**Crystals that contain oxygen: band gap and maximum atomic spin moment**

Calculations with MGGAC in VASP give the band gap and maximum atomic spin moment shown here. The set holds 7 crystals that contain oxygen. All structures come from an earlier relaxation with PBEsol.

| crystal | structure | band gap (eV) | max. spin moment of an atom (μB) |
|---|---|---|---|
| GdGa3O6 | R3 | 3.77 | 6.795 |
| Ba2LaRuO6 | R-3 | 1.24 | 2.238 |
| Ba2ScRuO6 | Fm-3m | 0.85 | 2.114 |
| Pr2SO2 | P-3m1 | 0.51 | 1.863 |
| Ba2CeRuO6 | Fm-3m | 0.00 | 1.546 |
| CeCu2BiSe2O2 | P4mm | 0.00 | 0.993 |
| Ti3NbO8 | Cmmm | 0.00 | 0.406 |

In most cases, the band gap is larger when the maximum atomic spin moment is larger. This is a tendency, not a law. Maximum atomic spin moment spans from 0.406 μB for Ti3NbO8 to 6.795 μB for GdGa3O6. So GdGa3O6 has the largest maximum atomic spin moment and Ti3NbO8 the smallest maximum atomic spin moment. Not all of these crystals may be possible to make. The calculations do not settle this, and some exist only on paper.